The table below lists the density, longitudinal speed of sound, transverse speed of sound and formation energy of 12 crystals of space group Amm2, all calculated with SevenNet-l3i5 in SevenNet.

| crystal | density (g/cm³) | longitudinal speed of sound (km/s) | transverse speed of sound (km/s) | formation energy (eV/atom) |
|---|---|---|---|---|
| Al4SbP3 | 2.93 | 6.16 | 3.390 | -0.47 |
| B4SbP3 | 4.07 | 8.75 | 4.791 | -0.18 |
| Ga4SbP3 | 4.50 | 4.85 | 2.730 | -0.30 |
| In4SbP3 | 4.83 | 4.04 | 2.281 | -0.17 |
| In4As3P | 5.14 | 3.98 | 2.150 | -0.24 |
| MgZnCd2O4 | 5.40 | 5.18 | 2.301 | -1.49 |
| Ba2SrZr3O9 | 5.67 | 6.33 | 3.290 | -3.22 |
| Ti3VMn4B4 | 6.35 | 8.26 | 4.397 | -0.48 |
| CoNiB2 | 7.30 | 7.48 | 3.547 | -0.31 |
| AlFe3Ni3Sb | 8.13 | 5.21 | 2.387 | -0.18 |
| MnCoNi6 | 8.87 | 5.75 | 3.123 | -0.04 |
| NiPd5Ge3 | 9.97 | 4.38 | 1.716 | -0.51 |

As a general trend, a crystal with a higher longitudinal speed of sound tends to have a higher transverse speed of sound too. Compare MgZnCd2O4 with Ga4SbP3. The longitudinal speed of sound is 5.18 km/s for MgZnCd2O4 and 4.85 km/s for Ga4SbP3, so MgZnCd2O4 has the higher longitudinal speed of sound, but its transverse speed of sound is lower: 2.301 km/s against 2.730 km/s.

The mean longitudinal speed of sound is 8.16 km/s among the 3 crystals that contain boron and 5.10 km/s among those that do not. Of the crystals listed, B4SbP3 has the highest longitudinal speed of sound (8.75 km/s) and In4As3P the lowest (3.98 km/s).